For 6 crystals of space group P-4m2 that contain silicon I calculated maximum atomic spin moment, volume per atom and density with PBE. The runs were done in Quantum ESPRESSO 7.5, and the results are in the table. Note on the mass column: it is determined by the formula and involves no calculation. Keep in mind that a calculation like this says nothing about whether each crystal can actually be made, and some are purely hypothetical.

| crystal | max. spin moment of an atom (μB) | mean atomic mass (u) | volume per atom (Å³) | density (g/cm³) |
|---|---|---|---|---|
| Hf2CoNi3Si4 | 0.478 | 70 | 13.588 | 8.6 |
| La2MnCoSi2 | 1.020 | 75 | 20.348 | 6.1 |
| Hf2CoPt3Si4 | 0.635 | 111 | 15.416 | 12.0 |
| La2MnRuSi2 | 2.405 | 82 | 21.228 | 6.4 |
| VSiC2 | 0.491 | 26 | 11.175 | 3.8 |
| VCo2MoSi2 | 0.074 | 53 | 13.732 | 6.5 |

Crystals with a larger volume per atom tend to have a higher mean atomic mass as well, though not without exceptions. La2MnCoSi2 goes against this: its volume per atom is larger than that of Hf2CoPt3Si4 (20.348 Å³ against 15.416 Å³), yet its mean atomic mass is lower (75 u against 111 u).